**Crystals that contain chlorine, calculated band gap and volume per atom**

Each row gives the band gap and volume per atom of one of 9 crystals that contain chlorine, as calculated with PBE+D3(BJ) in CP2K 2026.2.

| crystal | band gap (eV) | volume per atom (Å³) |
|---|---|---|
| Cd2PCl (R3m) | 0.0 | 27.9 |
| CuCl (zinc blende) | 0.4 | 19.1 |
| Na4MgTe2Cl2 (I4/mmm) | 0.7 | 25.2 |
| Bi4S4ICl3 (Pm) | 1.5 | 26.8 |
| CuCl (P4_2/ncm) | 2.1 | 21.0 |
| Cs2LiAgCl4 (P4mm) | 2.6 | 30.3 |
| BaICl (P4/nmm) | 4.0 | 35.8 |
| CsClO3 (R3m) | 5.0 | 20.6 |
| LiCl (rock salt) | 6.7 | 15.9 |

Knowing the volume per atom of a crystal in this table says little about its band gap. The volume per atom hardly separates CuCl (P4_2/ncm) (21.0 Å³) from CsClO3 (20.6 Å³). Their band gap does: 2.1 eV against 5.0 eV.

With PBE+D3(BJ), calculated band gaps tend to fall below measured values.